Point defects in crystals that contain platinum: gap between filled and empty levels, maximum shift of a host atom and outward shift of the neighbours

This table collects calculated gap between filled and empty levels, maximum shift of a host atom and outward shift of the neighbours for 10 point defects in crystals that contain platinum, obtained with PBE in CP2K 2026.2.

```
crystal   crystal structure                                                                        defect  gap between filled and empty levels (eV)  max. shift of a host atom (Å)  mean outward shift of neighbours (Å)
YPtBi          half-Heusler                                                  Pt vacancy, cell of 23 atoms                                     0.000                          0.073                                 -0.05
Pt2TeSe3                  –                             Se vacancy (site 2 of 3), sheet, cell of 23 atoms                                     0.000                          0.633                                  0.31
ZrPtSi                 Pnma                                                  Pt vacancy, cell of 23 atoms                                     0.000                          0.113                                 -0.09
KPt2Se3                R-3m                                                   K vacancy, cell of 23 atoms                                     0.000                          0.080                                 -0.02
PtS                P4_2/mmc  S-on-Pt antisite, −0.75% biaxial strain in the (001) plane, cell of 32 atoms                                     0.284                          0.050                                  0.03
Rb2PtBr6              Fm-3m                                                  Br vacancy, cell of 35 atoms                                     0.445                          0.197                                 -0.03
PdPtS4                    –                                           Pt vacancy, sheet, cell of 35 atoms                                     0.535                          1.141                                 -0.35
PtSnSeS3               Ima2                                            S-on-Pt antisite, cell of 24 atoms                                     0.592                          0.121                                  0.08
K2PtC2                P-3m1                                                  Pt vacancy, cell of 29 atoms                                     0.980                          0.117                                  0.00
PtSe2                     –                                    Pt-on-Se antisite, sheet, cell of 36 atoms                                     1.380                          0.028                                  0.01
```

In this table, the gap between filled and empty levels and the outward shift of the neighbours show no clear relation.